Band gap and net spin moment per atom of crystals of two elements

We calculated the band gap and net spin moment per atom for 6 crystals of two elements, using PBE+U in GPAW, and collected the results in the table that follows. The starting point is a set of structures relaxed with PBE, a different method from the one behind these results. The mean atomic mass column is different from the others, since it comes straight from the formula rather than from any calculation.

\begin{tabular}{lrrrr}
\hline
crystal & structure & mean atomic mass (u) & band gap (eV) & net moment per atom (μB) \\
\hline
CuO2 & Fd-3m & 32 & 0.00 & 0.3 \\
Fe3O4 & Fd-3m & 33 & 0.00 & 0.6 \\
VO2 & P4\_2/mnm & 28 & 0.00 & 0.3 \\
FeF2 & rutile & 31 & 2.36 & 1.3 \\
FeBr2 & rutile & 72 & 2.77 & 1.3 \\
FeCl2 & rutile & 42 & 3.13 & 1.3 \\
\hline
\end{tabular}

In FeF2 2.36 eV, FeCl2 3.13 eV, FeBr2 2.77 eV, one element steps down its group while the rest stay put, and the band gap goes up at some steps and down at others. There is a tendency here: where the band gap is larger, the net spin moment per atom is usually larger too.